This table holds calculated densities of states near the Fermi level for 8 crystals of space group P3m1. The method was PBE, run in ABINIT. The geometries were not relaxed in these runs. They had been relaxed with PBE+D3(BJ) before. Unlike the other columns, the mean atomic mass is fixed by the formula. It was not calculated.

| crystal | DOS within 0.2 eV of the Fermi level (states/eV per atom) | mean atomic mass (u) |
|---|---|---|
| GaB3P2N2 | 0.18 | 24.01 |
| YMoSe3 | 0.49 | 84.35 |
| Sn2TeS3 | 0.25 | 76.87 |
| AlB3P2N2 | 0.16 | 18.67 |
| Re2Se3S | 0.70 | 106.90 |
| In2Te3 | 0.36 | 122.49 |
| Hf2TeS3 | 0.21 | 96.79 |
| ZrSnTe4 | 0.41 | 120.06 |

- The mean atomic mass tends to follow the density of states near the Fermi level. It is mostly higher where the density of states near the Fermi level is higher.
- YMoSe3 is an exception. Its density of states near the Fermi level is higher than that of In2Te3, 0.49 states/eV per atom against 0.36 states/eV per atom. Yet its mean atomic mass is lower, 84.35 u against 122.49 u.
- In density of states near the Fermi level, Re2Se3S leads the table with 0.70 states/eV per atom. AlB3P2N2 comes last with 0.16 states/eV per atom.